## Computed elastic constant C12, minimum direct gap and volume per atom for crystals of space group P6_3/mmc

The table lists elastic constant C12, minimum direct gap and volume per atom for 6 crystals of space group P6_3/mmc, calculated with optB88-vdW in SIESTA.

```
crystal  C12 (GPa)  minimum direct gap (eV)  volume per atom (Å³)
WTe2            38                     0.92                26.482
MoTe2           39                     0.91                26.542
NaNbSe2         43                     1.17                20.885
WSe2            46                     1.44                21.308
GaP             78                     0.75                24.938
NaNbO2         108                     1.61                11.127
```

Elastic constant C12 is highest for NaNbO2, at 108 GPa, and lowest for WTe2, at 38 GPa. Elastic constant C12 and volume per atom tend to move in opposite directions: where elastic constant C12 is higher, volume per atom is usually smaller. An exception: GaP has a higher elastic constant C12 than NaNbSe2 (78 GPa, 43 GPa), while its volume per atom of 24.938 Å³ is larger than the 20.885 Å³ of NaNbSe2.